**Mean nearest-neighbour distance and longitudinal speed of sound for a set of crystals that contain aluminium**

Listed below are the calculated mean nearest-neighbour distance and longitudinal speed of sound of 10 crystals that contain aluminium. The calculations were done with PBE in Quantum ESPRESSO. Whether all of these crystals can be made is not something these calculations show, and some exist only on paper.

<table>
<tr><th>crystal</th><th>mean nearest-neighbour distance (Å)</th><th>longitudinal speed of sound (km/s)</th></tr>
<tr><td>Zr3Al (Cu3Au type)</td><td>3.096</td><td>5.412</td></tr>
<tr><td>La6AlInN2 (Fm-3m)</td><td>2.773</td><td>4.457</td></tr>
<tr><td>Al2NiRh (P4/mmm)</td><td>2.540</td><td>6.330</td></tr>
<tr><td>Al3As2N (I-4m2)</td><td>2.233</td><td>6.429</td></tr>
<tr><td>Ba2TaAlO6 (P4/mmm)</td><td>2.151</td><td>6.364</td></tr>
<tr><td>AlN (rock salt)</td><td>2.038</td><td>11.539</td></tr>
<tr><td>AlInCdO4 (R3m)</td><td>2.017</td><td>5.757</td></tr>
<tr><td>AlGaIn2N4 (Pm)</td><td>1.995</td><td>6.424</td></tr>
<tr><td>ScAl2BiO6 (R3)</td><td>1.973</td><td>6.606</td></tr>
<tr><td>AlInO3 (R3m)</td><td>1.955</td><td>7.282</td></tr>
</table>

In most cases, a higher longitudinal speed of sound goes together with a smaller mean nearest-neighbour distance. A comparison of Al3As2N with AlInCdO4 runs against this tendency: Al3As2N has a higher longitudinal speed of sound (6.429 km/s against 5.757 km/s), and yet its mean nearest-neighbour distance, 2.233 Å, is larger than the 2.017 Å of AlInCdO4. Al2NiRh and AlGaIn2N4 have nearly the same longitudinal speed of sound (6.330 km/s and 6.424 km/s), but their mean nearest-neighbour distance differs clearly: 2.540 Å for Al2NiRh and 1.995 Å for AlGaIn2N4.